## Maximum atomic spin moment and maximum gap near the Fermi level of lithium vacancies

Listed here are 10 lithium vacancies with their maximum atomic spin moment and maximum gap near the Fermi level, calculated with PBEsol in Quantum ESPRESSO.

```
crystal     crystal structure                                                                 defect  max. spin moment of an atom (μB)  max. gap near the Fermi level (eV)
Li3N                   P6/mmm                             Li vacancy (2-fold site), cell of 31 atoms                             0.298                                1.01
Li8TiO6                P6_3cm                             Li vacancy (5-fold site), cell of 29 atoms                             0.293                                4.17
LiBO2                  P2_1/c                                           Li vacancy, cell of 31 atoms                             0.182                                5.48
Li2CdSiO4                C2/m  Li vacancy, −2.4% biaxial strain in the (001) plane, cell of 23 atoms                             0.172                                2.19
Li12WMoN8               P-4m2                             Li vacancy (site 1 of 4), cell of 43 atoms                             0.105                                2.78
Li3AlGa2O6               C2/m                             Li vacancy (site 2 of 2), cell of 35 atoms                             0.093                                4.38
Li2ZrWO6                   R3                             Li vacancy (6-fold site), cell of 39 atoms                             0.092                                3.12
NaLiAsPN4                 I-4                                           Li vacancy, cell of 31 atoms                             0.079                                3.89
LiC                      Immm  Li vacancy, −1.2% biaxial strain in the (001) plane, cell of 31 atoms                             0.048                                3.21
NaLi3H8N4                 I-4                             Li vacancy (4-fold site), cell of 31 atoms                             0.044                                2.52
```

Of all entries, the Li vacancy in LiBO2 has the largest maximum gap near the Fermi level (5.48 eV). The Li vacancy in Li3N has the smallest (1.01 eV). No clear relation between the maximum atomic spin moment and the maximum gap near the Fermi level is apparent in these data. With almost equal maximum atomic spin moments (0.298 μB and 0.293 μB), the Li vacancy in Li3N and the Li vacancy in Li8TiO6 still differ in maximum gap near the Fermi level: 1.01 eV against 4.17 eV. Averaged over the 4 crystals that contain nitrogen, the maximum gap near the Fermi level is 2.55 eV. The other crystals average 3.76 eV.